## Aluminium vacancies: maximum shift of a host atom, defect formation energy and outward shift of the neighbours

Below are maximum shift of a host atom, defect formation energy and outward shift of the neighbours for 15 aluminium vacancies. All values come from PET-MAD-S 1.6 calculations run in UPET 0.3.1.

```
crystal        crystal structure                                                     defect  max. shift of a host atom (Å)  defect formation energy (eV)  mean outward shift of neighbours (Å)
Al3In3Sb2AsP3               Pmm2        Al vacancy (next to 3 P and 1 Sb), cell of 47 atoms                            2.2                         2.123                                -0.501
ThLuAl6                    P-6m2                Al vacancy (12-fold site), cell of 23 atoms                            0.1                         1.403                                -0.007
Al4SbPN2                      Pm                 Al vacancy (site 1 of 4), cell of 31 atoms                            0.3                         0.846                                 0.275
AlCu                        R-3m                               Al vacancy, cell of 31 atoms                            0.1                         1.127                                -0.031
AlGaInAs3                   P3m1                               Al vacancy, cell of 23 atoms                            0.2                         4.100                                -0.038
Li2AlPd                    F-43m                               Al vacancy, cell of 63 atoms                            0.7                         1.246                                -0.259
Al2Ga2AsN3                    Cm                 Al vacancy (next to 4 N), cell of 31 atoms                            0.9                         5.093                                 0.429
AlPt                       P2_13                               Al vacancy, cell of 31 atoms                            0.1                         0.471                                 0.003
AlGa2Sb3                    P3m1                               Al vacancy, cell of 23 atoms                            0.3                         2.559                                -0.232
Ga3AlAs4                      Pm                 Al vacancy (site 2 of 2), cell of 31 atoms                            0.2                         3.933                                -0.115
Al2S3                       R-3c                               Al vacancy, cell of 39 atoms                            0.2                         2.494                                 0.046
Al3CoAu                     P3m1                Al vacancy (11-fold site), cell of 29 atoms                            0.3                         2.159                                -0.082
GaAl3As4                    P2/m                 Al vacancy (site 1 of 3), cell of 31 atoms                            0.6                         1.281                                 0.033
MgAl2Se2S2                I4_1md                               Al vacancy, cell of 27 atoms                            0.2                         5.591                                 0.083
Ti3Al8W                     Amm2  Al vacancy (next to 8 Al, 2 Ti and 2 W), cell of 35 atoms                            0.1                         1.546                                -0.033
```

Outward shift of the neighbours and maximum shift of a host atom do not appear to be linked in any clear way here.

Only neutral defects are considered, and the reference for exchanged atoms is the pure elements.